Calculations with r2SCAN in the unnamed plane-wave code provide the density of states near the Fermi level and work function of the 12 films that contain niobium compiled below.

| crystal | crystal structure | film | DOS within 0.2 eV of the Fermi level (states/eV per atom) | work function (eV) |
|---|---|---|---|---|
| Hf4Nb2Si3(100) | – | 10 Å, Nb at the surface | 0.867 | 3.442 |
| NbS(10-10) | NiAs type | 8.5 Å | 0.558 | 4.196 |
| Nb2Al3Ni(10-10) | P6_3/mmc | 8.9 Å | 0.587 | 4.065 |
| Ta2NbO6(10-10) | P-3m1 | 6.3 Å | 0.388 | 4.124 |
| NbRuO2(110) | – | 8 Å, Ru at the surface | 0.628 | 4.891 |
| NbMo3Si2Ge2(100) | – | 10 Å, Nb at the surface | 0.587 | 3.862 |
| Nb4O5(001) | P4_2/nmc | 9.6 Å | 0.348 | 4.185 |
| NbRh(101) | P4/mmm | 6.8 Å | 1.102 | 4.603 |
| NbGe2(11-20) | P6_222 | 10.7 Å | 0.479 | 4.152 |
| NbWO4(100) | Cmmm | 3.5 Å | 0.555 | 5.990 |
| NbW2Mo3(100) | C2/m | 19.0 Å | 0.584 | 4.080 |
| Nb2AlC(10-10) | P6_3/mmc | 8.0 Å | 0.595 | 4.203 |

Sorting the crystals by density of states near the Fermi level does not produce any clear ordering in work function. With almost equal density of states near the Fermi level, 0.558 states/eV per atom for NbS(10-10) and 0.555 states/eV per atom for NbWO4(100), the two crystals still differ markedly in work function, at 4.196 eV and 5.990 eV. A mean density of states near the Fermi level of 0.480 states/eV per atom is found for the 4 crystals that contain oxygen, against 0.670 states/eV per atom for the rest.